**Table of formation energy and effective hole mass for crystals of two elements**

This entry collects 8 crystals of two elements. For each one I list the formation energy and effective hole mass, calculated in GPAW at the PBE level.

```
crystal	structure	formation energy (eV/atom)	hole mass (mₑ)
Si11Sn	Cm	0.0553	0.212
Si3Ge5	P3m1	0.0335	0.101
Si2Ge	C2/m	0.0172	0.188
Si11Ge	Cm	0.0071	0.207
Si3As4	P-43m	-0.0152	0.331
Au2S	Pn-3m	-0.0671	0.526
NaBr	rock salt	-1.6598	1.051
SrS	rock salt	-2.1642	0.547
```

As a rough rule, a larger effective hole mass comes with a lower formation energy in these crystals. I note Si11Sn as an exception. Against Si2Ge, it has the larger effective hole mass (0.212 mₑ against 0.188 mₑ), while its formation energy is higher (0.0553 eV/atom against 0.0172 eV/atom). The 5 crystals that contain silicon have a mean effective hole mass of 0.208 mₑ, the others one of 0.708 mₑ. I get the smallest effective hole mass for Si3Ge5 (0.101 mₑ) and the largest effective hole mass for NaBr (1.051 mₑ).